## Crystals that contain copper and their calculated density and volume per atom

For 10 crystals that contain copper the table gives density and volume per atom. The numbers were calculated with PBEsol, run in VASP. No calculation is needed for the mean atomic mass, since the formula fixes it.

<table>
<tr><th>crystal</th><th>density (g/cm³)</th><th>volume per atom (Å³)</th><th>mean atomic mass (u)</th></tr>
<tr><td>CoCuPt2 (R-3m)</td><td>16.087</td><td>13.229</td><td>128</td></tr>
<tr><td>Al6Ni5Cu (Cmmm)</td><td>6.033</td><td>11.903</td><td>43</td></tr>
<tr><td>CuPd2Sn (P-6m2)</td><td>9.315</td><td>17.608</td><td>99</td></tr>
<tr><td>MgCu2O3 (P3m1)</td><td>4.849</td><td>11.381</td><td>33</td></tr>
<tr><td>Al4NiCu2Rh (Pmm2)</td><td>6.477</td><td>12.710</td><td>50</td></tr>
<tr><td>NaGa2CuO4 (P-6m2)</td><td>5.167</td><td>11.649</td><td>36</td></tr>
<tr><td>La2NiCuSb4 (P-4m2)</td><td>7.746</td><td>23.772</td><td>111</td></tr>
<tr><td>Al5CuAg4 (P-6m2)</td><td>6.688</td><td>15.641</td><td>63</td></tr>
<tr><td>Al2CuAg (P-3m1)</td><td>5.638</td><td>16.595</td><td>56</td></tr>
<tr><td>TlCuO (Cmme)</td><td>8.308</td><td>18.916</td><td>95</td></tr>
</table>

Sort by mean atomic mass and the volume per atom mostly climbs along, though a few crystals step out of line. CoCuPt2 breaks this: its mean atomic mass is higher than that of TlCuO, 128 u against 95 u, yet its volume per atom is smaller, 13.229 Å³ against 18.916 Å³.